The table covers 19 films with (100) faces. For each one it lists the work function and maximum atomic spin moment, as calculated in Quantum ESPRESSO 7.5 with PBEsol.

```
crystal	crystal structure	film	work function (eV)	max. spin moment of an atom (μB)
ZrCoNiSi2(100)	I-4m2	3.7 Å	4.42	0.00
CaCoNiP2(100)	I-4m2	7.7 Å	3.98	0.00
LaCoAgGe2(100)	I-4m2	6.3 Å	3.82	0.31
Ti3Nb3Se2O10(100)	–	10 Å, Se at the surface	5.08	0.46
NiCu(100)	C2/m	6.2 Å	4.65	0.55
InNi3Pd(100)	–	7 Å, In at the surface	4.47	0.61
Ni5Pt(100)	C2/m	12.2 Å	5.22	0.82
V5S2O8(100)	–	11 Å, S at the surface	5.81	0.92
Co3Pd(100)	Imm2	3.9 Å	4.67	2.00
GaFe2N(100)	P2_1	4.1 Å	4.41	2.05
CaMnSi(100)	P4/nmm	9.7 Å	3.40	2.23
NaFe2Sb2(100)	I4/mmm	5.2 Å	3.43	2.43
CoF2(100)	rutile	11.5 Å	5.66	2.53
FeNi(100)	P4/nmm	7.3 Å	4.33	2.82
Fe2Ni3(100)	–	7 Å, Fe at the surface	4.41	2.87
MnCoSi(100)	Pnma	5.6 Å	4.09	3.21
MnCuAs(100)	P4/nmm	5.3 Å	4.53	3.25
CaMnSn(100)	P4/nmm	11.1 Å	3.51	3.50
Mn2CrSe3(100)	Immm	3.7 Å	4.45	4.06
```

The 5 crystals that contain manganese have a mean maximum atomic spin moment of 3.25 μB. For the others the mean is 1.31 μB. In this table there is no clear relation between maximum atomic spin moment and work function.